I ran PBEsol calculations in FLEUR MaX-R8.1 for 17 crystals that contain carbon, and the table gives the densities of states near the Fermi level that came out of them. All structures come from an earlier relaxation with LDA. Unlike the other columns, the mean atomic mass follows from the formula alone.

| crystal | structure | mean atomic mass (u) | DOS within 0.2 eV of the Fermi level (states/eV per atom) |
|---|---|---|---|
| Si2GeSnC2 | P3m1 | 45 | 0.13 |
| ZrHfC2 | P4/mmm | 73 | 0.14 |
| HfC | rock salt | 95 | 0.14 |
| WC | WC type | 98 | 0.15 |
| V2W3C2N3 | Pm | 72 | 0.20 |
| NbW2C2N | P3m1 | 83 | 0.21 |
| ScZr2C3 | I4/mmm | 44 | 0.32 |
| TaNb2C3 | Immm | 67 | 0.32 |
| TaNbC2 | P4/mmm | 74 | 0.33 |
| TaC | zinc blende | 96 | 0.35 |
| GeSnPb2C2 | P3m1 | 105 | 0.41 |
| Ta2VC3 | Immm | 75 | 0.41 |
| WC | zinc blende | 98 | 0.48 |
| TaNbCr2Al2C2 | P3m1 | 57 | 0.52 |
| NbCr2Al2MoC2 | P3m1 | 46 | 0.59 |
| CoNiC2 | P4/mmm | 35 | 0.69 |
| TaCrWC | P-3m1 | 107 | 0.80 |

Of all the crystals here, TaCrWC has the highest density of states near the Fermi level (0.80 states/eV per atom), while Si2GeSnC2 has the lowest (0.13 states/eV per atom). There is no clear tendency linking the mean atomic masses and the densities of states near the Fermi level of these crystals.